For this comparison I took 7 crystals that contain chlorine and calculated their band gap and effective hole mass with PBE+D3(BJ), using CP2K 2026.2. All structures were first relaxed with PBEsol, and the calculations start from those. Unlike the other values, the mean atomic mass comes straight from the chemical formula.

```
crystal,structure,band gap (eV),hole mass (mₑ),mean atomic mass (u)
Cs4MgAs2Cl12,R-3m,3.1,1.83,59.54
KCl,rock salt,5.2,1.64,37.27
Li4HCl3,Pm-3m,5.1,1.53,16.89
K4ICl3,Pm-3m,4.7,1.27,48.71
K2ICl,P4/mmm,4.3,1.08,60.14
K4I3Cl,Pm-3m,4.2,1.07,71.57
Ag4Cl3F,P4/mmm,0.6,0.68,69.60
```

Of all the crystals in the table, Cs4MgAs2Cl12 has the largest effective hole mass, 1.83 mₑ. The smallest effective hole mass, 0.68 mₑ, belongs to Ag4Cl3F. I see a general tendency for the mean atomic mass to be lower when the effective hole mass is larger. It is a tendency, not a law. Cs4MgAs2Cl12 and Li4HCl3 break the pattern. With 1.83 mₑ, Cs4MgAs2Cl12 has the larger effective hole mass (against 1.53 mₑ for Li4HCl3), while its mean atomic mass of 59.54 u is higher than the 16.89 u of Li4HCl3. Band gaps from PBE+D3(BJ) tend to fall below the measured ones.